**Computed change in volume per atom and distance to the site's neighbours across point defects in crystals that contain silicon**

Table of change in volume per atom and distance to the site's neighbours, calculated with MACE-MPA-0 in MACE 0.3.16, covering 8 point defects in crystals that contain silicon.

```
crystal,crystal structure,defect,change in volume (%),mean distance to neighbours (Å)
La2SiO5,P2_1/c,"Ge-doped, cell of 32 atoms",0.997,1.77
Si5GeN8,I-4,"C-doped, cell of 28 atoms",0.853,1.82
ZnSiN2,P3m1,"In-doped, cell of 36 atoms",2.121,2.11
Mg2SiSnN4,I-4,"Ag-doped, cell of 32 atoms",0.800,2.25
Si2Ge,Cm,"In-doped, cell of 24 atoms",2.922,2.56
CoSi,P2_13,"In-doped, cell of 32 atoms",3.604,2.66
ZrHfSi2,P2_1/m,"Ga-doped, cell of 32 atoms",0.434,2.73
TiNbSi4,F222,16.7% Zr,1.261,2.90
```

Plotted against the distance to the site's neighbours, the change in volume per atom would show no clear pattern for these entries. The 3 crystals that contain nitrogen have a mean distance to the site's neighbours of 2.06 Å, the others one of 2.52 Å.